We calculate the density of states near the Fermi level, maximum atomic spin moment and work function of 13 films that contain manganese. We use PBEsol and run the calculations in GPAW 26.7.0. The table below shows the results.

```
crystal           crystal structure                     film  DOS within 0.2 eV of the Fermi level (states/eV per atom)  max. spin moment of an atom (μB)  work function (eV)
MnAs(001)                      Pnma                    8.9 Å                                                      0.704                              2.72                4.72
TiMnCo2(110)                      –   8 Å, Mn at the surface                                                      0.786                              3.33                4.60
Mn2Cu3(100)                    C2/m                   11.0 Å                                                      0.835                              3.66                4.17
MnW(010)                       Cmm2                    8.5 Å                                                      1.098                              2.15                4.89
CaMnSi(100)                  P4/nmm                    5.8 Å                                                      0.771                              2.14                3.15
MnCrTe2(10-10)                P-3m1                    7.1 Å                                                      0.619                              3.56                4.49
Y5Mn5Al3Pb2(100)                  –  10 Å, Pb at the surface                                                      0.943                              2.62                3.71
MnCrAl2Ge2(100)                   –   8 Å, Cr at the surface                                                      0.545                              2.24                4.55
MnRh(110)                         –   8 Å, Mn at the surface                                                      1.036                              3.60                4.69
MgMnGe(001)                  P4/nmm                    6.4 Å                                                      0.692                              2.17                3.57
Y2Mn2AlSb(010)                 Amm2                    5.9 Å                                                      0.970                              3.49                3.47
HfMnGe(10-10)                 P-62m                    5.7 Å                                                      0.917                              2.79                3.81
LaMnRuSi2(100)                I-4m2                    6.1 Å                                                      0.625                              3.00                3.88
```

The maximum atomic spin moment ranges from 2.14 μB for CaMnSi(100) to 3.66 μB for Mn2Cu3(100). The maximum atomic spin moment neither rises nor falls in any clear way with the work function here.

The work function of MnCrTe2(10-10) is 4.49 eV. The work function of MnCrAl2Ge2(100) is 4.55 eV, nearly the same. Yet the maximum atomic spin moment is 3.56 μB for MnCrTe2(10-10) and 2.24 μB for MnCrAl2Ge2(100). The mean maximum atomic spin moment is 2.40 μB for the 3 crystals that contain germanium and 3.03 μB for all others.